Results for crystals that contain fluorine: band gap and maximum atomic spin moment

We computed band gap and maximum atomic spin moment with PBE+U in VASP for 8 crystals that contain fluorine, and the table gives the results. For the structures, we relied on a prior relaxation with PBEsol.

```
crystal,band gap (eV),max. spin moment of an atom (μB)
NaTlNiF4 (I4mm),3.609,1.879
CoF2 (rutile),3.824,2.799
MgCoF4 (Cmmm),3.884,2.817
NaLiCr2F8 (Immm),3.281,2.949
MnTlF4 (P-43m),0.000,4.126
Mn3NiF8 (P2/m),3.259,4.660
LiMnF3 (cubic perovskite),2.668,4.681
KMnF3 (cubic perovskite),4.234,4.686
```

Looking at the band gap, KMnF3 sits at the top with 4.234 eV, while MnTlF4 is at the bottom with 0.000 eV. The band gap and the maximum atomic spin moment appear to vary independently across this table. NaLiCr2F8 and Mn3NiF8 have nearly the same band gap (3.281 eV and 3.259 eV), but clearly different maximum atomic spin moments: 2.949 μB against 4.660 μB.